This table lists 8 crystals of space group Fmmm together with their minimum optical phonon frequency and mean nearest-neighbour distance, each computed with PBE as implemented in VASP.

```
crystal  min. optical phonon at Γ (cm⁻¹)  mean nearest-neighbour distance (Å)
In2TeS                            -38.52                                2.851
SiSn                               51.24                                2.543
Fe2Ru                              73.31                                2.477
TaNb2                              94.20                                2.865
Ta2Mo                              98.63                                2.739
SiGe                              108.55                                2.411
WMo2                              127.35                                2.742
NbMo2                             144.80                                2.730
```

The mean nearest-neighbour distance is largest for TaNb2, at 2.865 Å, and smallest for SiGe, at 2.411 Å. No clear relationship between the mean nearest-neighbour distance and the minimum optical phonon frequency emerges from this table. In2TeS and TaNb2 have nearly the same mean nearest-neighbour distance (2.851 Å and 2.865 Å) but clearly different values of the minimum optical phonon frequency (-38.52 cm⁻¹ and 94.20 cm⁻¹).

Where a phonon frequency in the table is negative, it is to be read as imaginary. An imaginary frequency implies that this form of the structure is not stable.